## Ionisation energy and band gap for films that contain antimony

This data set lists the ionisation energy and band gap of 10 films that contain antimony. All values were calculated with rSCAN in VASP 6.6.1. Geometry relaxation was done separately with r2SCAN, and the resulting structures were used as they stood.

```
crystal          crystal structure    film  ionisation energy (eV)  band gap (eV)
KSb2(010)                     C2/m   8.4 Å                   4.052            0.4
In3SbP2(010)                  Imm2  12.9 Å                   4.844            0.7
Al2GaSb2As(010)               Imm2  19.1 Å                   5.053            0.7
InSb(110)              zinc blende  13.8 Å                   4.788            0.8
Al2GaInSb4(010)                 Cm  11.0 Å                   4.961            0.8
Al3Sb2As(010)                 Imm2  19.1 Å                   5.183            0.9
CaMg2Sb2(10-11)              P-3m1  17.7 Å                   5.204            1.1
InAlSb2(11-20)                P3m1   8.9 Å                   5.176            1.3
AlIn2Sb3(100)                I-4m2   4.5 Å                   5.115            1.3
BSbO4(100)                     I-4  12.0 Å                   6.777            2.9
```

- Crystals with a higher ionisation energy generally also have a larger band gap, although the pattern is not without exceptions.
- The trend does not hold for Al2GaSb2As(010) and InSb(110). Although Al2GaSb2As(010) has the higher ionisation energy of the two (5.053 eV versus 4.788 eV), its band gap of 0.7 eV is smaller than that of InSb(110) (0.8 eV).
- At 6.777 eV, the ionisation energy of BSbO4(100) is the highest in the table, whereas that of KSb2(010), at 4.052 eV, is the lowest.